## Calculated volume per atom and minimum direct gap of crystals that contain nitrogen

Using the unnamed code at the HSE06 level, we obtain the volume per atom and minimum direct gap of 13 crystals that contain nitrogen, listed in the table.

```
crystal	structure	volume per atom (Å³)	minimum direct gap (eV)
Ba3ZnN2O	P4/mmm	22.05	1.3
Ga4SbAs4N	R3m	21.59	1.4
Al2In2P3N	Pmm2	19.88	0.9
AlGa4P4N	R3m	18.32	0.9
Cu3N	ReO3 type	13.90	1.7
HfCdN2	P3m1	13.61	2.2
Hf2GeN4	I-42d	12.70	2.7
Sc2InN3	C2/c	11.71	2.6
Sc2Ga2InN5	C2/m	10.80	3.3
Al4CN2O	I-42m	10.76	3.6
Sc2GaN3	C2/c	10.71	2.6
Sc2AlN3	C2/c	10.36	2.8
ScB3N4	P-43m	7.72	4.8
```

The minimum direct gap and the volume per atom tend to run in opposite directions: where the minimum direct gap is larger, the volume per atom is usually smaller. A case that does not fit is the comparison of Ga4SbAs4N (minimum direct gap 1.4 eV, volume per atom 21.59 Å³) with AlGa4P4N (minimum direct gap 0.9 eV, volume per atom 18.32 Å³), where the larger minimum direct gap is accompanied by a larger volume per atom.